# Point defects in crystals that contain germanium: distance to the site's neighbours and substitution energy

For 16 point defects in crystals that contain germanium, the distance to the site's neighbours and substitution energy were calculated with r2SCAN in VASP 6.6.1 and collected in the table below.

| crystal | crystal structure | defect | mean distance to neighbours (Å) | substitution energy (eV) |
|---|---|---|---|---|
| ZrHfGe2O8 | I-4 | Al-doped, cell of 24 atoms | 1.79 | −1.34 |
| Cd2GeSn2O8 | C2/m | Cr-doped, cell of 26 atoms | 1.95 | −0.80 |
| SiGe2SnO8 | C2/m | Ga-doped, cell of 48 atoms | 1.97 | 0.78 |
| Mg2TiGeO6 | R3 | Ga-doped, cell of 40 atoms | 2.00 | 1.91 |
| Si3Ge | Imm2 | C-doped, cell of 32 atoms | 2.05 | 1.77 |
| Si4GeC3 | P-43m | P-doped, cell of 32 atoms | 2.18 | −2.56 |
| Si4Ge2SnC3 | P3m1 | P-doped, cell of 30 atoms | 2.22 | 0.78 |
| Cr3Ge2 | P-6m2 | Si-doped, cell of 30 atoms | 2.29 | −0.43 |
| GeSn3O8 | Immm | P-doped, cell of 24 atoms | 2.31 | 6.35 |
| Si4Ge | Cm | Al-doped, cell of 30 atoms | 2.44 | 0.79 |
| Si3Ge3C2 | P3m1 | Sb-doped, cell of 32 atoms | 2.49 | 1.51 |
| SrPd2Ge2 | I4/mmm | As-doped, cell of 25 atoms | 2.60 | −0.36 |
| SiGe | I2_12_12_1 | Sb-doped, cell of 32 atoms | 2.60 | 1.09 |
| RuGe | P2_13 | Os-doped, cell of 32 atoms | 2.79 | 0.70 |
| Ge4Te3Se | Pm | Br-doped, cell of 32 atoms | 2.99 | 0.72 |
| LaPd2Ge2 | I4/mmm | Ba-doped, cell of 25 atoms | 3.40 | 1.34 |

The substitution energy ranged from −2.56 eV for P-doped Si4GeC3 to 6.35 eV for P-doped GeSn3O8. Sorting the crystals by substitution energy left their values of distance to the site's neighbours without any clear pattern.

Each defect was neutral, and its energy was referred to atoms exchanged with the pure elements.